Calculated band gap, volume per atom and density for crystals of space group I-42m

For this exercise we calculated the band gap, volume per atom and density of 11 crystals of space group I-42m with PBEsol, using SIESTA, and collected the results in the table. Mind that the mean atomic mass was not calculated in the same sense as the other columns: it is fixed by the chemical formula.

| crystal | mean atomic mass (u) | band gap (eV) | volume per atom (Å³) | density (g/cm³) |
|---|---|---|---|---|
| Cu2ZnSnSe4 | 78.4 | 0.000 | 23.401 | 5.6 |
| BaSrPb2S6 | 83.2 | 0.000 | 28.218 | 4.9 |
| Zr3TiO8 | 37.5 | 3.350 | 10.955 | 5.7 |
| K3NbO8 | 28.2 | 2.657 | 14.842 | 3.2 |
| ZnCu2PbSe4 | 89.4 | 0.000 | 24.140 | 6.2 |
| Hf3NbS8 | 73.7 | 0.000 | 19.473 | 6.3 |
| In4CN2O | 64.4 | 0.000 | 16.221 | 6.6 |
| Cu3AsSe4 | 72.7 | 0.000 | 21.953 | 5.5 |
| Ga4CN2O | 41.9 | 1.577 | 11.926 | 5.8 |
| Ga2CdSnAs4 | 83.8 | 0.000 | 25.544 | 5.4 |
| Zr3GeO8 | 39.5 | 3.922 | 10.932 | 6.0 |

Crystals with a higher mean atomic mass mostly have a larger volume per atom as well, although this is a tendency rather than a strict rule. A counterexample is found in ZnCu2PbSe4 and BaSrPb2S6: 89.4 u against 83.2 u in mean atomic mass, so ZnCu2PbSe4 has the higher mean atomic mass, but 24.140 Å³ against 28.218 Å³ in volume per atom, so its volume per atom is smaller.

A second exception is Zr3GeO8 compared with K3NbO8: the mean atomic mass of Zr3GeO8 is higher (39.5 u against 28.2 u), yet its volume per atom is smaller (10.932 Å³ against 14.842 Å³). Split the table into the 5 crystals that contain oxygen and the rest. The mean volume per atom is 12.975 Å³ in the first group and 23.788 Å³ in the second.